### Crystals that contain iodine: effective hole mass, band gap and effective electron mass

Using GPAW with LDA, we calculated the effective hole mass, band gap and effective electron mass of 13 crystals that contain iodine. The results are tabulated here.

```
crystal               structure  hole mass (mₑ)  band gap (eV)  electron mass (mₑ)
LiI                   rock salt            0.70           4.29                0.58
BaI2                       Pnma            0.74           2.95                0.52
Cs4GeSnPb2I12                Pm            1.05           1.84                0.49
CsBa2PI2                  P-6m2            2.32           0.99                0.37
MgSn2I3Br3                 P31m            0.46           1.43                0.30
MgSn2I3Br3                P-31m            0.54           1.35                0.29
MgSn2I6                   P-31m            0.41           1.11                0.27
Ca4SiI3Br                 P-43m            0.53           0.53                0.20
Ca4SiI4                   P-43m            0.51           0.48                0.18
Ag2HgI4                   P-42m            0.42           0.91                0.17
InI                        Cmcm            0.15           0.66                0.16
Ca4SiIBr3                 P-43m            0.40           0.38                0.15
CsPbI3         cubic perovskite            0.08           0.93                0.13
```

The largest band gap in the table belongs to LiI (4.29 eV), the smallest to Ca4SiIBr3 (0.38 eV). The data show a tendency for band gap to be larger where effective electron mass is larger. An exception is Ca4SiI4, whose effective electron mass of 0.18 mₑ exceeds that of CsPbI3 (0.13 mₑ), yet whose band gap (0.48 eV) is smaller than that of CsPbI3 (0.93 eV). As with any such calculation, the results leave open whether all of these crystals can be made. Several exist only on paper.